Calculated mean nearest-neighbour distance and density of states near the Fermi level of films with (11-20) faces that contain nitrogen

For this exercise we take 11 films with (11-20) faces that contain nitrogen and tabulate their mean nearest-neighbour distance and density of states near the Fermi level, values that were calculated with PBEsol using VASP.

| crystal | crystal structure | film | mean nearest-neighbour distance (Å) | DOS within 0.2 eV of the Fermi level (states/eV per atom) |
|---|---|---|---|---|
| Hf2CN(11-20) | R-3m | 8.0 Å | 2.1786 | 0.265 |
| TiTaCN(11-20) | R3m | 9.2 Å | 2.0852 | 0.344 |
| Ba4Ca6N5(11-20) | – | 9 Å, Ba at the surface | 2.3426 | 0.355 |
| HfTaN2(11-20) | P-6m2 | 6.0 Å | 2.0835 | 0.427 |
| Ti4CN3(11-20) | R-3m | 6.0 Å | 2.0023 | 0.499 |
| Zr2CN(11-20) | R-3m | 6.5 Å | 2.1524 | 0.503 |
| W2MoN3(11-20) | P-6m2 | 7.1 Å | 2.1007 | 0.583 |
| HfTiN2(11-20) | P-6m2 | 9.1 Å | 2.0786 | 0.587 |
| ScCu2IN2(11-20) | P-6m2 | 6.5 Å | 2.0576 | 0.633 |
| NbVCN(11-20) | P3m1 | 7.2 Å | 2.0093 | 0.811 |
| Ti2N(11-20) | R-3m | 7.5 Å | 1.9888 | 0.987 |

As a rule, though not without exceptions, a higher density of states near the Fermi level goes together with a smaller mean nearest-neighbour distance in this table. One exception is HfTiN2(11-20) compared with Ti4CN3(11-20). Its density of states near the Fermi level of 0.587 states/eV per atom exceeds the 0.499 states/eV per atom of Ti4CN3(11-20), while its mean nearest-neighbour distance of 2.0786 Å is larger than the 2.0023 Å of Ti4CN3(11-20). The mean nearest-neighbour distance ranges from 1.9888 Å for Ti2N(11-20) up to 2.3426 Å for Ba4Ca6N5(11-20).